Let's look at 6 crystals of space group I4_1md that contain oxygen. We use CP2K with PBE+D3(BJ) to calculate their lattice parameter c and density, and the table sums them up. One column is not a calculated result: the mean atomic mass, which we read off the formula.

```
crystal	c (Å)	mean atomic mass (u)	density (g/cm³)
GePbO4	6.340	57.30	7.889
SiPbO4	6.104	49.88	7.469
PbCO4	8.616	47.20	4.904
GeSnO4	6.186	42.56	6.320
SnSiO4	5.959	35.13	5.714
SiGeO4	5.616	27.45	5.173
```

The density runs from 4.904 g/cm³ for PbCO4 up to 7.889 g/cm³ for GePbO4. If we compare any two crystals, the one with the higher density most often has the higher mean atomic mass as well.

Take SnSiO4 and PbCO4. The density of SnSiO4 is higher, 5.714 g/cm³ against 4.904 g/cm³, but its mean atomic mass, 35.13 u, is lower than that of PbCO4, 47.20 u. PbCO4 has the heavier atoms, yet it is the less dense of the two. The reason is that its atoms take up more room, 15.98 Å³ per atom against 10.21 Å³ for SnSiO4. Density is mean atomic mass over volume per atom, so the extra volume outweighs the extra mass.